# Crystals of three elements: calculated densities

Below are 13 crystals of three elements. Their densities come from PET-OMAD-S calculations carried out in UPET. Only the mean atomic mass is taken from the formula. The other values are calculated.

\begin{tabular}{lrrr}
\hline
crystal & structure & density (g/cm³) & mean atomic mass (u) \\
\hline
HfPdO3 & R-3 & 9.1 & 66.6 \\
Pd2SiGe & P2\_1 & 8.8 & 78.4 \\
GaIn3Te4 & I-42m & 6.5 & 115.6 \\
HfWO5 & Pmc2\_1 & 6.2 & 63.2 \\
Ti5AlSb2 & I4/mcm & 6.1 & 63.7 \\
CaZn2Ge2 & P4/nmm & 5.6 & 63.2 \\
ZrTiSi2 & Pmc2\_1 & 5.1 & 48.8 \\
Al2Ga3Sb5 & I-4m2 & 5.0 & 87.2 \\
YTaO4 & Imm2 & 4.3 & 55.6 \\
Al8Sn3C3 & C2/m & 4.1 & 43.4 \\
B3P2N & Cmc2\_1 & 3.2 & 18.1 \\
Mg2TeS & R3m & 3.1 & 52.1 \\
Ca2NCl & R-3m & 2.9 & 32.4 \\
\hline
\end{tabular}

The density ranges from 2.9 g/cm³ for Ca2NCl to 9.1 g/cm³ for HfPdO3. Crystals with a higher density mostly have a higher mean atomic mass as well.

The tendency does not hold for HfWO5 and Al2Ga3Sb5. Although HfWO5 has the higher density, 6.2 g/cm³ compared with 5.0 g/cm³, its mean atomic mass of 63.2 u is lower than the 87.2 u of Al2Ga3Sb5. Although the atoms of Al2Ga3Sb5 are heavier, it is the less dense of the two. Its atoms take up more room: the volume per atom is 28.8 Å³, against 16.9 Å³ for HfWO5. Density is mean atomic mass over volume per atom, so the volume difference outweighs the mass difference.